## Calculated volume per atom and density for crystals that contain selenium

For 10 crystals that contain selenium, the volume per atom and density were calculated with PBE using the unnamed plane-wave code, and the results are collected in the table below. The mean atomic mass listed here requires no calculation beyond averaging the atomic masses in the formula.

| crystal | mean atomic mass (u) | volume per atom (Å³) | density (g/cm³) |
|---|---|---|---|
| GaSe4 (Im-3m) | 77.12 | 24.02 | 5.3 |
| Te2Se (R-3m) | 111.39 | 28.59 | 6.5 |
| SnSe (Pnma) | 98.84 | 28.33 | 5.8 |
| SnSe (P6/mmm) | 98.84 | 25.62 | 6.4 |
| Zn2BeSe3 (P3m1) | 62.78 | 21.46 | 4.9 |
| ZnBe4Se (P-6m2) | 30.07 | 13.61 | 3.7 |
| Sn3SeS2 (I4/mmm) | 83.20 | 26.00 | 5.3 |
| TiSeF2 (P4/mmm) | 41.21 | 18.97 | 3.6 |
| Be2Se (P6_3/mmc) | 32.33 | 13.93 | 3.9 |
| BSe2 (cubic Laves) | 56.25 | 21.54 | 4.3 |

- Crystals with a higher mean atomic mass tend, on the whole, to have a larger volume per atom as well.
- An exception is SnSe (P6/mmm) compared with Sn3SeS2: although the mean atomic mass of SnSe (P6/mmm) is higher (98.84 u against 83.20 u), its volume per atom is smaller (25.62 Å³ against 26.00 Å³).
- In terms of volume per atom, Te2Se (28.59 Å³) and ZnBe4Se (13.61 Å³) mark the two ends of the range.
- Among the crystals that contain beryllium, 3 in all, the mean volume per atom comes to 16.33 Å³, whereas the other entries give a mean of 24.72 Å³.

It is usual for PBE to overestimate volumes slightly, so the densities given here are likely to be a little low.